For 9 films that contain silver, the table gives the mean nearest-neighbour distance and work function as PBEsol calculations in VASP yield them.

| crystal | crystal structure | film | mean nearest-neighbour distance (Å) | work function (eV) |
|---|---|---|---|---|
| Ti4CuAg(110) | P4/mmm | 4.1 Å | 2.567 | 3.944 |
| TiAg(110) | P4/nmm | 8.1 Å | 2.769 | 4.052 |
| Ti2Ag2SiGe(100) | Pmn2_1 | 7.6 Å | 2.537 | 4.325 |
| CuAg2Sb(100) | Pmn2_1 | 9.2 Å | 2.703 | 4.372 |
| Cu2AgAuSn2(100) | I4mm | 8.2 Å | 2.620 | 4.440 |
| TiAg2Au(110) | P4/mmm | 9.5 Å | 2.801 | 4.543 |
| Ag2PdSn(100) | Pmmn | 7.0 Å | 2.774 | 4.630 |
| Al2CoAg(110) | P4/mmm | 6.1 Å | 2.515 | 4.783 |
| CoAg(10-10) | NiAs type | 6.9 Å | 2.474 | 4.840 |

We find no clear connection between the mean nearest-neighbour distance and the work function among these crystals. At the top of the range in mean nearest-neighbour distance stands TiAg2Au(110) with 2.801 Å. At the bottom stands CoAg(10-10) with 2.474 Å.